Using the unnamed code with r2SCAN, we computed the density of states near the Fermi level and work function of 12 films with (11-20) faces. The results are listed in the table. The atomic positions and cell shapes came from an earlier relaxation with PBEsol.

```
crystal,crystal structure,film,DOS within 0.2 eV of the Fermi level (states/eV per atom),work function (eV)
ZrHfCN(11-20),R3m,8.1 Å,0.24,3.04
PtTeSe(11-20),P3m1,5.9 Å,0.30,5.17
Zr2CN(11-20),R-3m,4.9 Å,0.35,3.24
TiTaAl2Ru4(11-20),R-3m,10.7 Å,0.35,4.58
HfNbCN(11-20),R3m,7.9 Å,0.37,3.31
TiWC2(11-20),R-3m,7.6 Å,0.46,4.08
Ti3NbCN3(11-20),R3m,7.6 Å,0.46,3.24
Ni2SbAs(11-20),P-6m2,7.5 Å,0.55,4.87
Y2Sc2Si3(11-20),P-6m2,11.8 Å,0.56,3.78
TiV3Al2C2(11-20),P3m1,7.3 Å,0.59,3.64
CoAg(11-20),WC type,5.3 Å,0.71,4.22
Ta2C(11-20),–,"8 Å, Ta at the surface",0.76,3.82
```

Of all the crystals in the table, Ta2C(11-20) had the highest density of states near the Fermi level (0.76 states/eV per atom), and ZrHfCN(11-20) had the lowest density of states near the Fermi level (0.24 states/eV per atom). Across the table, the density of states near the Fermi level did not follow the work function in any clear way. Splitting the table into the 4 crystals that contain nitrogen and the rest gave a mean density of states near the Fermi level of 0.35 states/eV per atom for the first group and 0.54 states/eV per atom for the second.